Calculations with PBE+D3(BJ), carried out in GPAW, gave the ionisation energy, electron affinity and band gap of 14 films with (11-20) faces shown in the table. Before the properties were calculated, each structure had been relaxed at the PBE level.

| crystal | crystal structure | film | ionisation energy (eV) | electron affinity (eV) | band gap (eV) |
|---|---|---|---|---|---|
| K2NaCl3(11-20) | P-3m1 | 8.6 Å | 6.0 | 1.6 | 4.365 |
| GaAlP2(11-20) | P3m1 | 3.9 Å | 5.9 | 3.8 | 2.118 |
| ZnCdTe2(11-20) | P3m1 | 9.0 Å | 5.4 | 3.7 | 1.708 |
| Ge3Sn(11-20) | R3m | 4.2 Å, H-capped | 4.8 | 3.2 | 1.648 |
| CdTe(11-20) | wurtzite | 11.7 Å | 5.4 | 3.9 | 1.457 |
| Cd2AsCl(11-20) | P3m1 | 6.8 Å | 5.2 | 4.2 | 1.037 |
| CdSnTe3(11-20) | R3m | 8.8 Å | 4.8 | 4.0 | 0.751 |
| GaBAs2(11-20) | R3m | 7.5 Å | 4.9 | 4.2 | 0.711 |
| In3As2P(11-20) | P3m1 | 6.5 Å | 4.9 | 4.3 | 0.639 |
| AlGaAsN(11-20) | P3m1 | 7.2 Å | 5.0 | 4.5 | 0.502 |
| SiPb(11-20) | wurtzite | 4.4 Å | 4.7 | 4.2 | 0.499 |
| Al3As2P(11-20) | P3m1 | 6.0 Å | 5.4 | 5.1 | 0.352 |
| Sr2AgAuBi2(11-20) | P-6m2 | 9.8 Å | 3.8 | 3.5 | 0.290 |
| ZnSiN2(11-20) | R-3m | 7.1 Å | 4.6 | 4.4 | 0.177 |

A tendency was seen for the band gap to be smaller in crystals with a larger electron affinity. For Cd2AsCl(11-20) and Sr2AgAuBi2(11-20), the relation was reversed: Cd2AsCl(11-20) had the larger electron affinity (4.2 eV, compared with 3.5 eV), yet its band gap (1.037 eV) was larger than that of Sr2AgAuBi2(11-20) (0.290 eV).